Calculated elastic constant C13, longitudinal speed of sound and density for crystals of space group R3

The elastic constant C13, longitudinal speed of sound and density given below for 8 crystals of space group R3 come from calculations with MACE-MPA-0 in MACE 0.3.16.

```
crystal,C13 (GPa),longitudinal speed of sound (km/s),density (g/cm³)
Ga2InSb3,23.93,3.78,5.397
Li2ZrWO6,70.66,6.07,5.664
ScGa2BiO6,72.12,5.51,6.861
MgZr2ZnO6,82.69,6.71,5.059
Sc2Ga3In3O12,98.13,6.47,5.946
ScGaIn2O6,102.73,6.51,6.083
Sc2FeBiO6,104.51,6.29,5.853
VAl3O6,125.17,9.44,4.110
```

Of all the crystals listed, VAl3O6 has the highest longitudinal speed of sound (9.44 km/s) and Ga2InSb3 the lowest (3.78 km/s). There is a general tendency for the elastic constant C13 to be higher where the longitudinal speed of sound is higher. A counterexample is MgZr2ZnO6, whose longitudinal speed of sound (6.71 km/s) is higher than that of Sc2FeBiO6 (6.29 km/s) but whose elastic constant C13 (82.69 GPa) is lower than the value for Sc2FeBiO6 (104.51 GPa). The 4 crystals that contain gallium have a mean longitudinal speed of sound of 5.57 km/s, compared with 7.13 km/s for the others.